The volume per atom and band gap on the k-point mesh in this table were calculated for 11 crystals of four elements with PBE+U. The calculations were run in VASP 6.6.1. A gap below 0.1 eV counts as zero.

\begin{tabular}{lrr}
\hline
crystal & volume per atom (Å³) & gap on the k-point mesh (eV) \\
\hline
Cs2V2Ga2O7 (C2/m) & 22.2 & 1.96 \\
YV2BiO8 (I-4m2) & 14.3 & 2.96 \\
CrReO3F2 (P2\_1/m) & 13.9 & 0.00 \\
LuMn3Fe4O12 (Immm) & 10.6 & 1.24 \\
Rb3VMn2O8 (P-3m1) & 16.2 & 0.00 \\
CsVCdF6 (Imma) & 18.5 & 2.62 \\
V3Mn2Tl3O14 (P31m) & 16.5 & 1.25 \\
NiCuAsO4 (P2\_1/c) & 13.6 & 0.67 \\
Sm3Cr5GeO14 (P3) & 12.9 & 1.60 \\
LuMn3Cr4O12 (Im-3) & 10.4 & 1.58 \\
Ca2GdPt3As3 (I4\_1md) & 21.8 & 0.00 \\
\hline
\end{tabular}

A similar band gap on the k-point mesh does not mean a similar volume per atom here: LuMn3Fe4O12 and V3Mn2Tl3O14 have band gaps on the k-point mesh of 1.24 eV and 1.25 eV, but volumes per atom of 10.6 Å³ and 16.5 Å³. In this table, the band gap on the k-point mesh and the volume per atom show no clear relation to each other. For the 5 crystals in the table that contain vanadium, the mean band gap on the k-point mesh comes to 1.76 eV. The remaining crystals have a mean of 0.85 eV.